I ran TPSS calculations in VASP for 12 crystals of space group Amm2 that contain oxygen, and the table collects the resulting band gaps. The geometries were relaxed beforehand, using PBE. I include the mean atomic mass for reference. It depends only on the formula.

| crystal | mean atomic mass (u) | band gap (eV) |
|---|---|---|
| SrCaTi2O6 | 31.9 | 2.06 |
| SrTiO3 | 36.7 | 2.08 |
| TaNbV2O10 | 38.3 | 1.58 |
| NbInGe2O6 | 44.9 | 2.50 |
| Sr2NbInO6 | 47.9 | 1.92 |
| SrTi2PbO6 | 48.7 | 2.31 |
| Sr2ZrHfO6 | 54.1 | 3.66 |
| PbTiO3 | 60.6 | 2.19 |
| Ba3ZrHfSnO9 | 63.0 | 3.68 |
| ZrHfS3O | 63.6 | 0.00 |
| ScNb2AlPb4O12 | 63.9 | 2.37 |
| SnPbO3 | 74.8 | 1.04 |

The mean atomic mass tells me little about the band gap here. The two do not seem to be related in any clear way.